Calculated maximum atomic spin moment and work function of films that contain oxygen

For 11 films that contain oxygen, the maximum atomic spin moment and work function were calculated with PBEsol using SIESTA, and the results are given below.

| crystal | crystal structure | film | max. spin moment of an atom (μB) | work function (eV) |
|---|---|---|---|---|
| MoO2(001) | P4_2/mnm | 7.9 Å | 0.002 | 3.88 |
| VO2(001) | rutile | 4.2 Å | 0.755 | 4.64 |
| TiVO4(100) | I-4m2 | 5.6 Å | 0.788 | 4.56 |
| VGeO4(010) | Cmmm | 12.9 Å | 1.054 | 5.33 |
| HfVO4(010) | Cmmm | 13.2 Å | 1.132 | 4.99 |
| NaCoO2(010) | Pmmn | 6.5 Å | 1.604 | 3.58 |
| TaVO4(010) | Cmmm | 10.0 Å | 1.668 | 4.67 |
| V2O3(0001) | R-3c | 9.5 Å | 1.981 | 2.88 |
| Cr2SeO3(100) | – | 9 Å, Se at the surface | 2.344 | 5.40 |
| LiFeO2(001) | I4_1/amd | 8.1 Å | 3.519 | 4.36 |
| Mn2FeO3(110) | – | 9 Å, Fe at the surface | 4.189 | 3.66 |

The data give no sign of a clear connection between maximum atomic spin moment and work function.